**Band gaps of crystals of space group Pmn2_1 that contain arsenic**

For this table we took 8 crystals of space group Pmn2_1 that contain arsenic and ran LDA calculations in GPAW 26.7.0 to get their band gaps. All the crystal structures had been relaxed beforehand with PBEsol, and those were the structures the calculations used. The mean atomic mass was simply worked out from each formula and was not part of the calculated results.

```
crystal   mean atomic mass (u)  band gap (eV)
Co2W2BAs                  95.2            0.0
ZrHfAs4                   94.9            0.0
GaAlAs2                   61.6            1.0
AuAsF4                    58.0            0.0
FeAsCl                    55.4            0.3
AgAsF4                    43.1            2.0
Al2AsP                    40.0            1.6
Li3AsO4                   20.0            4.4
```

Crystals whose band gap was larger usually had a mean atomic mass that was lower, with some exceptions. One exception was GaAlAs2 against AuAsF4. GaAlAs2 had the larger band gap (1.0 eV against 0.0 eV), yet its mean atomic mass was higher, 61.6 u against 58.0 u.